### Calculated volume per atom, effective hole mass and formation energy of crystals that contain boron

For 9 crystals that contain boron, the volume per atom, effective hole mass and formation energy were calculated in VASP 6.6.1 at the r2SCAN+D3(BJ) level and are listed below.

```
crystal,structure,volume per atom (Å³),hole mass (mₑ),formation energy (eV/atom)
AlB6N7,Fmm2,9.37,1.13,-1.29
AlB5N6,P-62m,9.47,0.96,-1.24
InB6N7,Fmm2,9.77,1.18,-0.98
AlGa2BN4,Pmm2,11.99,1.48,-0.44
Al4B4PN7,Pmm2,12.16,1.10,-0.77
Al4B4AsN7,Pmm2,12.47,0.38,-0.69
GaBAsN,Amm2,16.30,0.30,-0.35
AlBAsN,P-6m2,16.79,0.19,-0.31
GaB7P8,Pmm2,17.15,0.33,0.08
```

At the top of the formation energy range sits GaB7P8 with 0.08 eV/atom. At the bottom is AlB6N7 with -1.29 eV/atom. Formation energy and volume per atom tend to rise together here, with some exceptions. Against the tendency, AlGa2BN4 shows a higher formation energy than Al4B4PN7 (-0.44 eV/atom vs. -0.77 eV/atom), while its volume per atom is smaller (11.99 Å³ vs. 12.16 Å³). For the 3 entries that contain gallium, the mean formation energy comes to -0.24 eV/atom. For the rest it is -0.88 eV/atom.